## Results for crystals of space group Pm-3n: formation energy, linear thermal expansion coefficient at 300 K and elastic constant C11

For 7 crystals of space group Pm-3n, formation energy, linear thermal expansion coefficient at 300 K and elastic constant C11 were calculated with PBEsol using VASP. The results are given below.

| crystal | formation energy (eV/atom) | linear thermal expansion at 300 K (×10⁻⁶/K) | C11 (GPa) |
|---|---|---|---|
| Zr3Sn | −0.425 | 9.13 | 200.92 |
| Nb3Rh | −0.285 | 5.70 | 412.37 |
| Cr3Si | −0.401 | 6.33 | 522.37 |
| Ti3Hg | −0.199 | 9.76 | 259.75 |
| Cr3Sn | 0.216 | 8.30 | 366.29 |
| Cr3Ge | −0.174 | 7.20 | 477.74 |
| Hf3Ge | −0.282 | 10.11 | 245.58 |

Within this set, elastic constant C11 does not follow formation energy in any clear way. Replacing one element by the next member of its group raises the formation energy at each step: Cr3Si −0.401 eV/atom, Cr3Ge −0.174 eV/atom, Cr3Sn 0.216 eV/atom. The formation energy of Nb3Rh (−0.285 eV/atom) is close to that of Hf3Ge (−0.282 eV/atom), while their elastic constants C11 are 412.37 GPa and 245.58 GPa. The formation energy ranges from −0.425 eV/atom for Zr3Sn to 0.216 eV/atom for Cr3Sn.